**Values of formation energy and volume per atom for crystals that contain aluminium**

This table lists the formation energy and volume per atom of 10 crystals that contain aluminium, calculated with PBEsol in VASP 6.6.1.

```
crystal            formation energy (eV/atom)  volume per atom (Å³)
ScVAl2Sb2 (F222)                      -0.2071                  18.6
YSc4Al4GaN10 (C2)                     -1.4892                  10.2
Al2GaAs2N5 (R3m)                      -0.2848                  12.9
AlGaInAs3 (P1)                        -0.3013                  24.4
Al4In2As5P (P3m1)                     -0.1779                  19.3
AlGa4P3N2 (R3m)                       -0.3602                  16.3
Al5BP3N3 (Cm)                         -0.5294                  13.8
AlSn (P6_3/mmc)                        0.3090                  28.2
ScAlInN3 (C2/c)                       -0.9821                  10.8
ScAl2N3 (P3m1)                        -1.4839                  11.7
```

The highest formation energy in the table belongs to AlSn, at 0.3090 eV/atom, and the lowest formation energy belongs to YSc4Al4GaN10, at -1.4892 eV/atom. There is a general tendency here: the formation energy is mostly higher where the volume per atom is larger. Not every pair fits. The volume per atom of AlGaInAs3 is larger than that of ScVAl2Sb2 (24.4 Å³ against 18.6 Å³), and still the formation energy of AlGaInAs3 is lower (-0.3013 eV/atom against -0.2071 eV/atom). The same happens with AlGa4P3N2 and Al2GaAs2N5: AlGa4P3N2 has the larger volume per atom, 16.3 Å³ versus 12.9 Å³, while its formation energy is lower, -0.3602 eV/atom versus -0.2848 eV/atom. On average, the formation energy is -1.0406 eV/atom for the 4 crystals that contain scandium and -0.2241 eV/atom for the rest.